### Calculated transverse speed of sound, minimum optical phonon frequency and Young's modulus, crystals of four elements

The table below lists the transverse speed of sound, minimum optical phonon frequency and Young's modulus of 11 crystals of four elements, all calculated with PET-OMAD-S in UPET 0.3.1.

```
crystal,structure,transverse speed of sound (km/s),min. optical phonon at Γ (cm⁻¹),Young's modulus (GPa)
ZrNb2MoN4,P-6m2,4.2,116.0,380.73
Hf3Ti2NbN6,C2/m,3.8,54.8,377.41
Hf3TiNb2N6,C2/m,3.7,86.8,370.75
Al3Ga3InN7,Cm,4.2,97.7,237.52
TiNbSiC,R3m,3.3,160.0,165.60
Cd2SiSnP4,I-4,2.7,58.7,84.70
AlGaIn2As4,P-42m,2.4,42.1,74.24
Zn3Be2Hg3S8,P3m1,2.2,19.5,71.16
InCdAsS,R3m,2.0,39.7,56.10
SrCaSbI,Pmmm,2.0,43.8,46.46
Hg4Te2SeS,P3m1,1.2,10.8,33.01
```

TiNbSiC came out with the highest minimum optical phonon frequency (160.0 cm⁻¹), while Hg4Te2SeS had the lowest minimum optical phonon frequency (10.8 cm⁻¹). In most cases, a crystal with a higher transverse speed of sound also showed a higher minimum optical phonon frequency. One case ran the other way: Hf3Ti2NbN6, with the higher transverse speed of sound (3.8 km/s against 3.3 km/s for TiNbSiC), had a minimum optical phonon frequency of 54.8 cm⁻¹, lower than the 160.0 cm⁻¹ of TiNbSiC. For the 4 crystals that contain niobium, the mean minimum optical phonon frequency came to 104.4 cm⁻¹. For the remaining crystals it came to 44.6 cm⁻¹.